For 12 point defects in crystals that contain silicon, defect formation energy and maximum gap near the Fermi level were computed using PBEsol in ABINIT 10.8.3, and the results are collected below.

| crystal | crystal structure | defect | defect formation energy (eV) | max. gap near the Fermi level (eV) |
|---|---|---|---|---|
| SiC | P6_3mc | Si vacancy (site 2 of 2), cell of 31 atoms | 6.7 | 0.7 |
| Si5GeN8 | Pm | N vacancy (site 5 of 8), cell of 27 atoms | 5.6 | 1.5 |
| HfPtSi | half-Heusler | Hf vacancy, cell of 23 atoms | 5.3 | 0.9 |
| HfSi4GeN8 | I-4 | Ge interstitial, cell of 29 atoms | 5.0 | 0.5 |
| Si3N4 | I-43d | N interstitial, cell of 29 atoms | 4.7 | 2.0 |
| Si2GeN4 | Pm | N vacancy (site 2 of 8), cell of 27 atoms | 3.7 | 1.2 |
| Zr3Si3N8 | R3 | Cu interstitial, cell of 29 atoms | 3.1 | 2.2 |
| SnSiO4 | P2 | O vacancy (site 4 of 6), cell of 35 atoms | 1.9 | 2.9 |
| SiGe3Sn2N8 | Cm | N vacancy (site 6 of 6), cell of 27 atoms | 1.9 | 1.1 |
| ZrHfSi2O8 | I-4m2 | Zr-on-Si antisite (site 1 of 2), cell of 36 atoms | 1.7 | 4.7 |
| SiO2 | P1 | Li interstitial, cell of 25 atoms | 1.1 | 5.2 |
| TiSi3O8 | Cmmm | Ti-on-Si antisite (site 2 of 2), cell of 24 atoms | -0.6 | 1.7 |

Sorting by maximum gap near the Fermi level puts the crystals roughly, but not strictly, in order of falling defect formation energy. The N interstitial in Si3N4 and the N vacancy in SiGe3Sn2N8 go against this: the N interstitial in Si3N4 has the larger maximum gap near the Fermi level (2.0 eV against 1.1 eV), yet its defect formation energy is higher, 4.7 eV against 1.9 eV. The defect formation energy ranges from -0.6 eV for the Ti-on-Si antisite in TiSi3O8 to 6.7 eV for the Si vacancy in SiC. Mean defect formation energy: 1.0 eV for the 4 crystals that contain oxygen, 4.5 eV for all others.

For these neutral defects, energies are taken with atoms exchanged with the pure elements.